Calculated maximum gap near the Fermi level and maximum atomic spin moment of point defects in crystals that contain oxygen

The table lists the maximum gap near the Fermi level and maximum atomic spin moment of 11 point defects in crystals that contain oxygen. All values were calculated with RPBE in GPAW 26.7.0. The geometries come from an earlier relaxation with PBEsol, a separate method.

```
crystal,crystal structure,defect,max. gap near the Fermi level (eV),max. spin moment of an atom (μB)
KBe2BO3F2,R32,"K vacancy, cell of 35 atoms",6.9,0.07
TiSnO4,F-43m,"Sb-doped, cell of 24 atoms",2.1,0.17
SiGeO4,Pmmm,16.7% Fe,0.6,1.60
Li3TaO4,Pmn2_1,"Ta interstitial, cell of 33 atoms",3.0,0.37
Mg5CdO6,C2/m,"Mg vacancy (site 2 of 3), cell of 23 atoms",3.2,0.16
MgTiB2O6,R-3,25% Cu,1.6,0.66
Y2TaNbO8,C2,"Nb interstitial, cell of 25 atoms",2.2,0.29
Ta3VO10,Pm,10% N,0.2,0.32
MnSeO4,Cmcm,"Mn-on-Se antisite, cell of 36 atoms",0.3,4.30
SrTiO3,cubic perovskite,"Ti-on-Sr antisite, cell of 40 atoms",1.8,1.38
ZrHfO4,P2_1/m,12.5% N,2.4,0.22
```

Where the maximum gap near the Fermi level is larger, the maximum atomic spin moment is usually smaller. The Ta interstitial in Li3TaO4 and Sb-doped TiSnO4 go against this tendency. The maximum gap near the Fermi level of the Ta interstitial in Li3TaO4 is larger, at 3.0 eV against 2.1 eV. Yet its maximum atomic spin moment is larger, at 0.37 μB against 0.17 μB. Likewise, the Ti-on-Sr antisite in SrTiO3 has a larger maximum gap near the Fermi level than Ta3VO10 with 10% N, with 1.8 eV against 0.2 eV. Despite this, the maximum atomic spin moment of the Ti-on-Sr antisite in SrTiO3 is larger than that of Ta3VO10 with 10% N, with 1.38 μB against 0.32 μB.